**Crystals that contain oxygen compared by net spin moments per atom**

I run revPBE calculations in VASP for 14 crystals that contain oxygen, and the table shows the resulting net spin moments per atom. For the structures, I rely on relaxations done with PBE before the present calculations. The mean atomic mass is taken from the formula, not from the calculations.

| crystal | net moment per atom (μB) | mean atomic mass (u) |
|---|---|---|
| VO2 (I4_1/amd) | 0.334 | 27.65 |
| VO2 (fluorite) | 0.333 | 27.65 |
| FeCuSeO (P3m1) | 1.081 | 53.59 |
| TaRuO4 (P2_1/c) | 0.162 | 57.67 |
| GeFe2O4 (spinel) | 1.143 | 35.47 |
| VO2 (rutile) | 0.334 | 27.65 |
| VO2 (I4/mmm) | 0.335 | 27.65 |
| FeCuTeO (P3m1) | 1.013 | 65.75 |
| Ba2MoPbO6 (P4/mmm) | 0.055 | 67.38 |
| Ba2LaIrO6 (R-3) | 0.200 | 70.18 |
| Mn2FeO3 (P-3m1) | 0.000 | 35.62 |
| Mn2CoO3 (P-3m1) | 0.000 | 36.13 |
| NbCrO4 (Cmmm) | 0.500 | 34.82 |
| Ba2MnNiO6 (P4/mmm) | 0.408 | 48.43 |

The crystals that contain iron (4 of them) have a mean net spin moment per atom of 0.809 μB, the others one of 0.266 μB. Sorting by net spin moment per atom does not bring the mean atomic mass into any clear order in this set. Keep in mind that calculations like these say nothing about whether each crystal can be made. Some exist only on paper.